**Minimum direct gap, formation energy and effective electron mass of crystals of space group R-3m**

The calculations used r2SCAN in the unnamed code and cover 17 crystals of space group R-3m. For each, the table gives the minimum direct gap, formation energy and effective electron mass.

\begin{tabular}{lrrr}
\hline
crystal & minimum direct gap (eV) & formation energy (eV/atom) & electron mass (mₑ) \\
\hline
KInSe2 & 1.85 & -1.0563 & 0.17 \\
Ge5SnN8 & 1.81 & 0.0257 & 0.19 \\
Na4HgAs2 & 1.11 & -0.5224 & 0.20 \\
Ga4C3 & 1.47 & 0.4126 & 0.21 \\
MgZnSe2 & 1.21 & -0.9752 & 0.24 \\
K4CdP2 & 1.26 & -0.4737 & 0.29 \\
Mg6As3P & 1.22 & -0.6210 & 0.30 \\
GaAgO2 & 2.32 & -1.4235 & 0.35 \\
CaZnO2 & 2.85 & -2.3138 & 0.36 \\
YAuO2 & 3.02 & -2.4529 & 0.42 \\
Sr3P2O8 & 6.61 & -3.1672 & 0.45 \\
Ca2AuBrO2 & 3.25 & -2.2794 & 0.56 \\
AlGaCu2O4 & 2.65 & -1.8899 & 0.57 \\
CdCN2 & 2.79 & -0.0484 & 0.66 \\
LuCuO2 & 2.98 & -2.5805 & 0.68 \\
Zr4HfO10 & 4.24 & -3.6970 & 0.94 \\
Ba2CuO2F & 2.55 & -2.5776 & 1.16 \\
\hline
\end{tabular}

The highest formation energy in the table belongs to Ga4C3, at 0.4126 eV/atom, and the lowest formation energy to Zr4HfO10, at −3.6970 eV/atom. There is a tendency for the formation energy to be lower where the minimum direct gap is larger. Ge5SnN8 and MgZnSe2 run against this tendency. Ge5SnN8 has the larger minimum direct gap of the two (1.81 eV against 1.21 eV), yet its formation energy is higher (0.0257 eV/atom against −0.9752 eV/atom). Not all crystals considered here are necessarily possible to make. Some exist only on paper, and calculations of this kind do not decide the question.